**Maximum shift of a host atom, gap between filled and empty levels and outward shift of the neighbours of tellurium vacancies**

Table of maximum shift of a host atom, gap between filled and empty levels and outward shift of the neighbours, calculated with LDA in CP2K, covering 10 tellurium vacancies.

| crystal | crystal structure | defect | max. shift of a host atom (Å) | gap between filled and empty levels (eV) | mean outward shift of neighbours (Å) |
|---|---|---|---|---|---|
| BiSbTe2Se | R3m | Te vacancy (site 2 of 4), cell of 29 atoms | 0.175 | 0.27 | −0.1 |
| ScGe2SbTe5 | P3m1 | Te vacancy (next to 3 Sb), cell of 35 atoms | 0.148 | 0.00 | −0.1 |
| Zn2TeSe | R3m | Te vacancy, +0.5% biaxial strain in the (0001) plane, cell of 27 atoms | 0.755 | 0.98 | −0.4 |
| GeBi2Sb2Te7 | P3m1 | Te vacancy (site 5 of 7), cell of 35 atoms | 0.338 | 0.13 | 0.0 |
| Ga2Tl2Te3Se | Fmm2 | Te vacancy (site 2 of 2), cell of 31 atoms | 0.397 | 0.12 | −0.2 |
| GeBi2Te4 | R3m | Te vacancy (next to 3 Bi and 3 Ge), cell of 27 atoms | 0.192 | 0.11 | −0.1 |
| As2Te3 | C2/m | Te vacancy (site 1 of 3), cell of 29 atoms | 0.131 | 0.00 | 0.1 |
| Cd5Te4Se | R3m | Te vacancy (site 3 of 4), cell of 29 atoms | 0.891 | 0.44 | −0.4 |
| Cd5Te2SeS2 | R3m | Te vacancy (site 1 of 2), cell of 29 atoms | 0.708 | 0.15 | −0.4 |
| MoTeSe | Cm | Te vacancy (site 1 of 4), cell of 23 atoms | 0.163 | 0.17 | −0.1 |

Taking only the 6 crystals that contain selenium gives a mean gap between filled and empty levels of 0.35 eV. All other entries give 0.06 eV. The maximum shift of a host atom broadly follows the gap between filled and empty levels: a larger gap between filled and empty levels usually comes with a larger maximum shift of a host atom. The trend fails for the Te vacancy in BiSbTe2Se and the Te vacancy in Ga2Tl2Te3Se. Although the gap between filled and empty levels of the Te vacancy in BiSbTe2Se is larger (0.27 eV, against 0.12 eV), its maximum shift of a host atom is smaller, at 0.175 Å against 0.397 Å.